# Computed elastic constant C11 and Poisson's ratio of crystals of three elements

Here we gather the calculated elastic constant C11 and Poisson's ratio of 7 crystals of three elements. Every value was obtained with SevenNet-0 using SevenNet.

```
crystal	structure	C11 (GPa)	Poisson's ratio
HfTa3C4	Pm-3m	614.5	0.311
W3Mo2C5	P-6m2	510.1	0.337
ZnSiN2	R3m	293.9	0.310
Mg6HgO7	I4/mmm	272.9	0.314
CoPd3Si8	Pm-3m	154.4	0.427
MgGa2Se4	I-4	46.1	0.277
CsCdI3	cubic perovskite	34.7	0.319
```

For this set of crystals, the elastic constant C11 and the Poisson's ratio vary largely independently of one another. The Poisson's ratio ranges from 0.277 for MgGa2Se4 up to 0.427 for CoPd3Si8, so these two crystals mark the lowest and the highest Poisson's ratio in the table.